Using LAMMPS 22 Jul 2025 with EAM, we calculated the mean nearest-neighbour distance and surface energy for 9 films that contain palladium. The table shows what came out.

| crystal | crystal structure | film | mean nearest-neighbour distance (Å) | surface energy (J/m²) |
|---|---|---|---|---|
| Ni5Pd(100) | C2/m | 6.2 Å | 2.52 | 1.72 |
| AuPd(11-20) | WC type | 7.0 Å | 2.69 | 1.42 |
| NiAu2Pd(110) | P4/mmm | 4.1 Å | 2.60 | 1.34 |
| Ag3Pd(11-20) | P-6m2 | 8.5 Å | 2.74 | 1.20 |
| TiAgPd2(100) | Pmmn | 9.2 Å | 2.77 | 1.32 |
| NiPd(100) | C2/m | 4.3 Å | 2.53 | 1.56 |
| Ni4Pd(100) | C2/m | 10.8 Å | 2.47 | 1.81 |
| AgAu3Pd2(100) | C2/m | 4.6 Å | 2.71 | 1.09 |
| FeNi4Pd2(100) | C2/m | 12.7 Å | 2.51 | 1.84 |

The highest surface energy belongs to FeNi4Pd2(100) (1.84 J/m²). The lowest surface energy belongs to AgAu3Pd2(100) (1.09 J/m²). The mean nearest-neighbour distance and the surface energy mostly move in opposite directions here. TiAgPd2(100) and AgAu3Pd2(100) go against this. Although TiAgPd2(100) has the larger mean nearest-neighbour distance of the two, 2.77 Å against 2.71 Å, its surface energy is higher, 1.32 J/m² against 1.09 J/m². Taking only the 3 crystals that contain silver, we get a mean surface energy of 1.20 J/m². The other crystals give 1.61 J/m².